# Table of elastic constant C12, volume per atom and density of states near the Fermi level: crystals that contain tin

Using VASP at the rev-vdW-DF2 level, I obtained the elastic constant C12, volume per atom and density of states near the Fermi level of 6 crystals that contain tin, as listed below.

| crystal | C12 (GPa) | volume per atom (Å³) | DOS within 0.2 eV of the Fermi level (states/eV per atom) |
|---|---|---|---|
| WSnSe4 (P-6m2) | 26.6 | 23.096 | 0.332 |
| SnTe2 (R-3m) | 33.6 | 31.483 | 0.761 |
| ZnSnTe2 (P4mm) | 70.7 | 30.735 | 0.406 |
| LiPd2Sn (Heusler) | 112.8 | 15.659 | 0.400 |
| FeRu2Sn (Heusler) | 166.7 | 14.795 | 0.607 |
| CoRu2Sn (Heusler) | 169.4 | 14.500 | 1.677 |

The elastic constant C12 is highest for CoRu2Sn, with 169.4 GPa, and lowest for WSnSe4, with 26.6 GPa. The volume per atom and the elastic constant C12 tend to move in opposite directions: where the volume per atom is larger, the elastic constant C12 is mostly lower. One counterexample is SnTe2 compared with WSnSe4. Its volume per atom is larger (31.483 Å³ versus 23.096 Å³), while its elastic constant C12 is higher (33.6 GPa versus 26.6 GPa).